**Crystals of four elements: minimum direct gaps**

M06-SX calculations performed in VASP provide the minimum direct gaps of the 9 crystals of four elements collected here. Prior to these calculations, all structures were relaxed with r2SCAN. The mean atomic mass is included for reference. It is derived from the formula rather than from the calculations.

```json
[
  {"crystal": "In3AgSb2Se2 (P-4m2)", "mean atomic mass (u)": 106.7, "minimum direct gap (eV)": 0.247},
  {"crystal": "Zn3HgTe2Se2 (P3m1)", "mean atomic mass (u)": 101.2, "minimum direct gap (eV)": 0.539},
  {"crystal": "Zn3CdTe2Se2 (P3m1)", "mean atomic mass (u)": 90.2, "minimum direct gap (eV)": 0.934},
  {"crystal": "Al2Au2SeS3 (C2)", "mean atomic mass (u)": 77.9, "minimum direct gap (eV)": 3.365},
  {"crystal": "Ag3SeNO3 (R3c)", "mean atomic mass (u)": 58.1, "minimum direct gap (eV)": 2.360},
  {"crystal": "ZnCdGe2P4 (I-4)", "mean atomic mass (u)": 55.9, "minimum direct gap (eV)": 2.037},
  {"crystal": "GaBAsP (R3m)", "mean atomic mass (u)": 46.6, "minimum direct gap (eV)": 1.151},
  {"crystal": "Al3CuP2Se2 (P-4m2)", "mean atomic mass (u)": 45.5, "minimum direct gap (eV)": 2.126},
  {"crystal": "Na2Al2SeS3 (C2)", "mean atomic mass (u)": 34.4, "minimum direct gap (eV)": 4.672}
]
```

Minimum direct gap and mean atomic mass are negatively correlated in this set: crystals whose minimum direct gap is larger mostly have a lower mean atomic mass. Al2Au2SeS3 and GaBAsP run counter to this tendency. With 3.365 eV, Al2Au2SeS3 has a larger minimum direct gap than GaBAsP with 1.151 eV, but a higher mean atomic mass: 77.9 u compared with 46.6 u. Na2Al2SeS3 and In3AgSb2Se2 mark the two ends of the minimum direct gap range, at 4.672 eV and 0.247 eV respectively.

Calculations of this kind do not show whether all of these crystals can be made, and some of them exist only on paper.